Crystals that contain arsenic: elastic constant C13, elastic constant C11, elastic constant C12 and volume per atom

For 10 crystals that contain arsenic, elastic constant C13, elastic constant C11, elastic constant C12 and volume per atom were calculated with MACE-MPA-0+D3(BJ) using MACE. The results are given below.

```
crystal      structure  C13 (GPa)  C11 (GPa)  C12 (GPa)  volume per atom (Å³)
Sr2Ca2As2O      I4/mmm         31        123         20                 25.47
AlGa2As3          P3m1         45        138         56                 22.82
Ga4SbAs2P         P3m1         41        108         47                 23.66
In5SbAs2P2       I-4m2         51         94         35                 28.64
As2Te2Se          R-3m         21         77         27                 26.38
ScGaIn2As4        P3m1         38         79         47                 27.26
Al4SbAs2P         P3m1         56        124         62                 23.40
In4SbAs2P         P3m1         34         82         47                 29.38
GaIn3Sb2As2      P-4m2         45         86         25                 30.20
Be2SiGeAs4         I-4         69        124         69                 19.12
```

Of all entries, Be2SiGeAs4 has the highest elastic constant C12, 69 GPa, and Sr2Ca2As2O the lowest, 20 GPa. A larger volume per atom is mostly accompanied by a lower elastic constant C12. The tendency does not hold for In4SbAs2P compared with Sr2Ca2As2O. Although the volume per atom of In4SbAs2P is larger (29.38 Å³ against 25.47 Å³), its elastic constant C12, 47 GPa, is higher than the 20 GPa of Sr2Ca2As2O.